This table covers 8 cadmium-doped crystals. The density of states near the Fermi level, substitution energy and change in volume per atom shown for each were computed with r2SCAN+SOC, and the runs were done in the unnamed plane-wave code.

| crystal | crystal structure | defect | DOS within 0.4 eV of the Fermi level (states/eV per atom) | substitution energy (eV) | change in volume (%) |
|---|---|---|---|---|---|
| AlCo | CsCl type | Cd-doped, cell of 32 atoms | 0.401 | 2.69 | 1.90 |
| MnAl12 | Im-3 | Cd-doped, cell of 26 atoms | 0.299 | 0.77 | 1.43 |
| Sc2AlSi2 | P4/mbm | Cd-doped, cell of 30 atoms | 0.333 | 0.42 | 1.11 |
| TiAlCu2 | Heusler | Cd-doped, cell of 32 atoms | 0.400 | 0.96 | 1.05 |
| NbN | WC type | Cd-doped, cell of 36 atoms | 0.205 | 5.28 | 0.88 |
| TaC | rock salt | Cd-doped, cell of 54 atoms | 0.271 | 4.99 | 0.76 |
| In2Pt | antifluorite | Cd-doped, cell of 24 atoms | 0.398 | 0.39 | −0.11 |
| Ti3In | P6_3/mmc | Cd-doped, cell of 24 atoms | 1.170 | 0.96 | −0.15 |

In this table, Cd-doped AlCo has the largest change in volume per atom, at 1.90 %, and Cd-doped Ti3In the smallest, at −0.15 %. The change in volume per atom and the density of states near the Fermi level do not show any clear connection across these crystals. For the defect energies, the defects are neutral and atoms are exchanged with the pure elements.